The following 8 crystals that contain tellurium were calculated with r2SCAN, using the unnamed plane-wave code. For each crystal the table shows the band gap and effective electron mass.

```
crystal       structure  band gap (eV)  electron mass (mₑ)
AlCd2AgTe4           P1           0.63                0.11
AlCd2AgTe4         Amm2           0.65                0.11
GaCuTe2           I-42d           0.72                0.07
AlAuTe2           I-42d           0.73                0.07
Zn3Be2Te3Se2        R3m           1.37                0.17
MgZnCd4Te6           Cm           1.44                0.11
Be3CdTe2S2          R3m           1.81                0.30
K3NaTeSeO8         P3m1           3.62                0.66
```

Crystals with a larger effective electron mass mostly have a larger band gap as well, though this is a tendency and not a strict rule. AlCd2AgTe4 (P1) and AlAuTe2 go against this trend. AlCd2AgTe4 (P1) has the larger effective electron mass of the two (0.11 mₑ against 0.07 mₑ), yet its band gap (0.63 eV) is smaller than that of AlAuTe2 (0.73 eV). The 3 crystals that contain aluminium have a mean band gap of 0.67 eV, compared with 1.79 eV for the others.